# Crystals of space group Pm: effective hole mass, mean nearest-neighbour distance, density and formation energy

For 11 crystals of space group Pm, the effective hole mass, mean nearest-neighbour distance, density and formation energy were calculated in VASP 6.6.1 at the PBEsol level and are listed in the table.

| crystal | hole mass (mₑ) | mean nearest-neighbour distance (Å) | density (g/cm³) | formation energy (eV/atom) |
|---|---|---|---|---|
| Zn3Cd3Te4Se2 | 0.14 | 2.5901 | 5.7 | -0.4344 |
| Ga7BP8 | 0.28 | 2.2285 | 4.1 | -0.3479 |
| Al8As5P3 | 0.28 | 2.4066 | 3.2 | -0.4801 |
| Zn4CdHgS6 | 0.32 | 2.3543 | 5.0 | -0.6562 |
| YSc4In3N8 | 0.59 | 2.2585 | 6.2 | -1.1771 |
| AlGa2BN4 | 0.61 | 1.7422 | 5.0 | -0.8289 |
| Li4H8I3ClO4 | 0.67 | 1.5050 | 3.1 | -1.2924 |
| Tl2S3N2O3 | 1.02 | 1.7046 | 4.9 | -0.1527 |
| Na8Tl2Br2Cl7F | 1.23 | 2.7601 | 3.6 | -1.6866 |
| ZrWO5 | 1.97 | 1.8978 | 6.1 | -2.6677 |
| ScAl2BN4 | 2.38 | 1.7419 | 3.4 | -1.2872 |

Sorting by effective hole mass roughly reverses the order by formation energy: a larger effective hole mass mostly goes with a lower formation energy. Tl2S3N2O3 and Zn4CdHgS6 break the pattern. Tl2S3N2O3 has the larger effective hole mass, 1.02 mₑ to 0.32 mₑ, but its formation energy is higher, -0.1527 eV/atom to -0.6562 eV/atom. Of all entries, ScAl2BN4 reaches the largest effective hole mass with 2.38 mₑ, while Zn3Cd3Te4Se2 stays at 0.14 mₑ, the smallest value listed.